Below are 10 crystals of space group Ima2 that contain arsenic, each with its formation energy, lattice parameter a and density as calculated with PET-OMat-S in UPET.

| crystal | formation energy (eV/atom) | a (Å) | density (g/cm³) |
|---|---|---|---|
| InBAsP | 0.13 | 7.35 | 4.955 |
| In2SbAs | -0.16 | 9.07 | 5.353 |
| RbNaGeAs2 | -0.31 | 6.64 | 3.317 |
| KNaGeAs2 | -0.32 | 6.66 | 3.221 |
| CsNaGeAs2 | -0.33 | 6.63 | 3.509 |
| Al3GaSbAs3 | -0.34 | 8.29 | 4.094 |
| AlGa2InAsP3 | -0.38 | 8.03 | 4.077 |
| GaAlAs2 | -0.41 | 8.12 | 4.322 |
| K2NaAlAsP | -0.57 | 6.42 | 2.403 |
| Ba2ZnBiAs | -0.81 | 6.95 | 5.873 |

The lattice parameter a ranges from 6.42 Å for K2NaAlAsP up to 9.07 Å for In2SbAs. Crystals with a larger lattice parameter a mostly have a higher density too. Compare Al3GaSbAs3 and Ba2ZnBiAs. The lattice parameter a of Al3GaSbAs3 is larger, 8.29 Å against 6.95 Å, but its density is lower: 4.094 g/cm³ against 5.873 g/cm³.